### Minimum direct gap and energy above the bulk for a set of sheets that contain arsenic

We report here the minimum direct gap and energy above the bulk of 9 sheets that contain arsenic, each calculated with PBE+D3(BJ) in VASP.

| crystal | form | minimum direct gap (eV) | energy above the bulk (J/m²) |
|---|---|---|---|
| As4P3Br3 | 2 layers | 0.66 | 0.3 |
| LuVAs2Cl2 | 2 layers | 0.45 | 0.4 |
| AsPTeSe2 | single layer | 0.45 | 0.5 |
| ZrAsBr | 3 layers | 0.46 | 0.5 |
| AsP | 2 layers | 0.27 | 0.7 |
| Sb4AsTe4Br | single layer | 0.87 | 0.4 |
| As2S3 | single layer | 2.20 | 0.3 |
| TaV2AsS6 | single layer | 0.30 | 0.5 |
| As2Te3 | 4 layers | 0.50 | 0.6 |

With few exceptions, the minimum direct gap is smaller where the energy above the bulk is higher. For As2Te3 and LuVAs2Cl2, the trend does not hold: the energy above the bulk is 0.6 J/m² for As2Te3 and 0.4 J/m² for LuVAs2Cl2, whereas the minimum direct gap is 0.50 eV and 0.45 eV, respectively, so the minimum direct gap of As2Te3 is larger. Of all entries, As2S3 has the largest minimum direct gap (2.20 eV) and AsP the smallest (0.27 eV).